### Table of lattice thermal conductivity at 300 K, transverse speed of sound and mean nearest-neighbour distance for crystals that contain strontium

The table lists the lattice thermal conductivity at 300 K, transverse speed of sound and mean nearest-neighbour distance of 6 crystals that contain strontium, calculated with PET-MAD-S 1.6 in UPET.

```
crystal,structure,lattice thermal conductivity at 300 K (W/(m K)),transverse speed of sound (km/s),mean nearest-neighbour distance (Å)
Sr3SbN,Pm-3m,3,2.83,2.803
Sr3BiN,Pm-3m,3,2.54,2.827
Sr3CaS4,Pm-3m,9,3.28,2.986
SrCl2,fluorite,3,2.20,3.026
Sr3SeS2,P-3m1,6,2.89,3.050
Sr2PBr,R-3m,2,2.32,3.092
```

Of all entries, Sr3CaS4 has the highest transverse speed of sound (3.28 km/s) and SrCl2 the lowest transverse speed of sound (2.20 km/s). On the whole, the transverse speed of sound is higher where the lattice thermal conductivity at 300 K is higher. One exception is SrCl2 compared with Sr2PBr: a higher lattice thermal conductivity at 300 K (3 W/(m K) against 2 W/(m K)), but a lower transverse speed of sound (2.20 km/s against 2.32 km/s).